**Substitution energy, density of states near the Fermi level, distance to the site's neighbours and change in volume per atom of point defects in crystals that contain arsenic**

The table below lists the substitution energy, density of states near the Fermi level, distance to the site's neighbours and change in volume per atom of 9 point defects in crystals that contain arsenic, and every value in it was calculated with r2SCAN in the unnamed code.

| crystal | crystal structure | defect | substitution energy (eV) | DOS within 0.4 eV of the Fermi level (states/eV per atom) | mean distance to neighbours (Å) | change in volume (%) |
|---|---|---|---|---|---|---|
| Fe2As | P4/nmm | Ni-doped, cell of 24 atoms | −0.3 | 0.581 | 2.5718 | −0.9 |
| MgRh6As4 | P-6m2 | Pt-doped, cell of 33 atoms | 0.4 | 0.442 | 2.5703 | 0.6 |
| Cu3AsSe4 | I-42m | S-doped, cell of 32 atoms | −0.2 | 0.341 | 2.2790 | −1.0 |
| Cu6PtAs | Fm-3m | Pd-doped, cell of 32 atoms | 0.3 | 0.318 | 2.6151 | −0.2 |
| Hf4BiAsP2 | P-6m2 | Ti-doped, cell of 32 atoms | 0.1 | 0.279 | 2.4819 | −0.7 |
| Nb2AsP | Imm2 | S-doped, cell of 36 atoms | −0.9 | 0.259 | 2.5697 | −0.6 |
| AlAs | NiAs type | Sn-doped, cell of 36 atoms | 1.2 | 0.150 | 2.7375 | 1.9 |
| Y4ScAs5 | I4/m | Hf-doped, cell of 40 atoms | 0.7 | 0.111 | 2.7861 | −0.5 |
| CuAsS | Pnma | Te-doped, cell of 24 atoms | 0.8 | 0.090 | 2.5492 | 3.3 |

The change in volume per atom and the substitution energy generally go up together here: where the change in volume per atom is larger, the substitution energy is usually higher too. We should not expect the rule to hold for every pair. For S-doped Nb2AsP and S-doped Cu3AsSe4, the change in volume per atom values are −0.6 % and −1.0 %, so S-doped Nb2AsP has the larger one, but the substitution energy values are −0.9 eV and −0.2 eV, and the substitution energy of S-doped Nb2AsP is lower. Of all the crystals listed, Te-doped CuAsS has the largest change in volume per atom (3.3 %) and S-doped Cu3AsSe4 the smallest (−1.0 %).

The defect energies shown are for neutral defects, with atoms exchanged with the pure elements.